### Table: band gap, ionisation energy and electron affinity of films that contain oxygen

Calculated values of band gap, ionisation energy and electron affinity for 9 films that contain oxygen are given below. All runs used BLYP in VASP 6.6.1. The crystal structures had been relaxed with r2SCAN before these calculations.

```
crystal	crystal structure	film	band gap (eV)	ionisation energy (eV)	electron affinity (eV)
MgZnO2(11-20)	R3m	4.8 Å	2.059	5.3	3.24
Sc2HfGeO7(010)	Cm	4.4 Å	3.238	5.6	2.38
Nb2O5(010)	Pmmn	19.3 Å	1.258	5.6	4.38
CdO(11-20)	wurtzite	7.3 Å	0.732	5.7	4.99
TaRhO4(110)	I4_1md	7.1 Å	0.400	6.4	6.01
KClO3(010)	P2_1/m	5.6 Å	5.595	6.8	1.23
AgReO4(001)	I4_1/a	8.5 Å	1.947	7.0	5.05
YNbO4(001)	P2/c	10.5 Å	3.533	7.0	3.50
MgTaNbO6(100)	P-42_1m	9.5 Å	2.831	7.8	4.96
```

The table showed a tendency for the band gap to be smaller in crystals whose electron affinity was larger. Against this tendency, the band gap of AgReO4(001) (1.947 eV) was larger than that of Nb2O5(010) (1.258 eV), even though AgReO4(001) had the larger electron affinity (5.05 eV against 4.38 eV). The electron affinity of CdO(11-20) (4.99 eV) was close to that of MgTaNbO6(100) (4.96 eV). Their band gap still differed clearly, at 0.732 eV against 2.831 eV. Of the crystals in the table, KClO3(010) had the largest band gap (5.595 eV) and TaRhO4(110) the smallest band gap (0.400 eV).